### Crystals of space group Cm that contain fluorine: band gap, formation energy, lattice parameter b and volume per atom

Calculations with PBE, run in GPAW, supplied the band gap, formation energy, lattice parameter b and volume per atom of the 6 crystals of space group Cm that contain fluorine collected in the table below.

```
crystal,band gap (eV),formation energy (eV/atom),b (Å),volume per atom (Å³)
KMg2ScF8,5.12,-3.4380,3.83,13.615
KScZn2F8,4.17,-2.8390,3.86,14.377
Mn2PF,0.00,-0.8329,3.32,16.317
Al4As3F3,1.88,-1.5237,3.97,18.709
KScCd2F8,3.66,-2.7608,4.12,19.266
KScHg2F8,2.11,-2.4517,4.09,22.009
```

Mn2PF has the smallest lattice parameter b in the table (3.32 Å), and KScCd2F8 the largest (4.12 Å). Broadly speaking, a larger volume per atom goes hand in hand with a larger lattice parameter b in this table. The trend does not always hold. Mn2PF has a larger volume per atom than KMg2ScF8 (16.317 Å³ against 13.615 Å³), yet its lattice parameter b is smaller: 3.32 Å compared with 3.83 Å. The series KScZn2F8 3.86 Å, KScCd2F8 4.12 Å, KScHg2F8 4.09 Å shows no steady trend in the lattice parameter b as one element is swapped for its heavier group neighbours. As a rule, PBE yields band gaps somewhat smaller than those obtained by measurement. It is typical for PBE to give slightly larger volumes than measured, and the densities are correspondingly a little too low.